Listed below are 14 crystals that contain antimony together with their density and volume per atom. These values were obtained from LDA calculations in VASP 6.6.1. It should be kept in mind that the mean atomic mass follows from the composition and was not calculated.

```
crystal      structure  density (g/cm³)  volume per atom (Å³)  mean atomic mass (u)
NaSbP2           Fd-3m            1.901                 45.13                  51.7
In6Sb2As3P        Pmm2            5.662                 29.04                  99.0
AlIn4Sb2P3          Cm            5.021                 27.21                  82.3
AlGa5Sb4As2       C222            5.389                 26.00                  84.4
InSbSe3            R3m            6.344                 24.79                  94.7
AlGaSbP             Pm            4.364                 23.73                  62.4
SbAs3              R3m            6.388                 22.52                  86.6
LiSbSe2             Cm            5.340                 22.28                  71.7
V3Sb7            Im-3m            8.028                 20.79                 100.5
TaSiSb          P4/nmm           10.368                 17.66                 110.3
CoSb            P6/mmm            9.343                 16.06                  90.3
B2SbAs              Pm            5.851                 15.49                  54.6
Al2Ni4BiSb          Pm            8.909                 14.43                  77.4
Ba2AgSbO6         I4/m            7.152                 13.94                  60.0
```

The volume per atom ranges from 13.94 Å³ for Ba2AgSbO6 to 45.13 Å³ for NaSbP2. The density tends to decrease as the volume per atom increases. Crystals whose volume per atom is larger mostly show a lower density. This does not hold for In6Sb2As3P and AlGaSbP. The volume per atom is 29.04 Å³ for In6Sb2As3P and 23.73 Å³ for AlGaSbP, whereas the density is 5.662 g/cm³ for In6Sb2As3P and 4.364 g/cm³ for AlGaSbP, so that the density of In6Sb2As3P is higher. The atoms of In6Sb2As3P are heavier on average than those of AlGaSbP, at 99.0 u compared with 62.4 u. This is why In6Sb2As3P is the denser of the two even though it has the larger volume per atom. Separating the 4 crystals that contain phosphorus from the rest gives mean volumes per atom of 31.28 Å³ and 19.40 Å³, respectively.